## Table: density of states near the Fermi level, change in volume per atom and distance to the site's neighbours, point defects in crystals that contain mercury

Calculated density of states near the Fermi level, change in volume per atom and distance to the site's neighbours for 9 point defects in crystals that contain mercury (PBEsol, the unnamed code).

| crystal | crystal structure | defect | DOS within 0.4 eV of the Fermi level (states/eV per atom) | change in volume (%) | mean distance to neighbours (Å) |
|---|---|---|---|---|---|
| Ba2CuHgS4 | P4/mmm | Ga-doped, cell of 32 atoms | 0.11 | 1.180 | 2.086 |
| LiHg3 | P6_3/mmc | 16.7% Mg, +1.2% biaxial strain in the (0001) plane | 0.28 | 0.703 | 3.089 |
| Ag2HgSnTe2Se2 | Fmm2 | Cd-doped, cell of 32 atoms | 0.16 | −0.105 | 2.752 |
| HgPt5P | P4/mmm | Ir-doped, cell of 28 atoms | 0.55 | −0.184 | 2.849 |
| HgSn2Pb3Se6 | P-1 | Al-doped, cell of 36 atoms | 0.18 | −0.768 | 2.690 |
| AgAuHg2 | Pmm2 | 12.5% Pd, −1.5% biaxial strain in the (001) plane | 0.31 | −0.799 | 2.939 |
| InHg | R-3m | 4% Si, +2.4% biaxial strain in the (0001) plane | 0.40 | −1.366 | 2.796 |
| KHg2 | Imma | Sr-doped, cell of 24 atoms | 0.50 | −1.711 | 3.731 |
| Ti4HgPbC2 | P-6m2 | Ge-doped, cell of 32 atoms | 0.49 | −1.802 | 3.020 |

Range of change in volume per atom: from −1.802 % for Ge-doped Ti4HgPbC2 up to 1.180 % for Ga-doped Ba2CuHgS4. In crystals whose density of states near the Fermi level is higher, the change in volume per atom is mostly smaller. Against the trend, Ir-doped HgPt5P has a change in volume per atom of −0.184 %, larger than the −1.366 % of InHg with 4% Si, even though its density of states near the Fermi level of 0.55 states/eV per atom is higher than the 0.40 states/eV per atom of InHg with 4% Si.